Using UPET with PET-OMat-S, we computed the outward shift of the neighbours, maximum shift of a host atom and defect formation energy of 7 point defects in crystals that contain germanium. The table summarizes the results.

| crystal | crystal structure | defect | mean outward shift of neighbours (Å) | max. shift of a host atom (Å) | defect formation energy (eV) |
|---|---|---|---|---|---|
| SiGe3 | P3m1 | Si-on-Ge antisite (next to 3 Ge and 1 Si), cell of 36 atoms | 0.0 | 0.046 | -0.1 |
| GeO2 | P4_2/mnm | O vacancy, cell of 23 atoms | 0.0 | 0.134 | 2.0 |
| Pt2SiGe | Pm | Si-on-Ge antisite (site 2 of 4), cell of 32 atoms | -0.1 | 0.133 | -0.2 |
| SiGeSn2 | R3m | Si-on-Ge antisite, cell of 28 atoms | -0.1 | 0.067 | 0.3 |
| Si3Ge | P3m1 | Si vacancy (next to 1 Ge and 3 Si), cell of 71 atoms | -0.2 | 0.342 | 3.3 |
| Ge3C | P3m1 | C vacancy, cell of 35 atoms | -0.3 | 1.622 | -0.4 |
| SiGe5 | R3 | Ge vacancy (site 5 of 6), cell of 23 atoms | -0.3 | 0.515 | 2.5 |

In this set, the defect formation energy is highest for the Si vacancy in Si3Ge (3.3 eV) and lowest for the C vacancy in Ge3C (-0.4 eV). For these crystals, knowing the defect formation energy says little about the maximum shift of a host atom.

For the defect energies, atoms are exchanged with the pure elements, and every defect is neutral.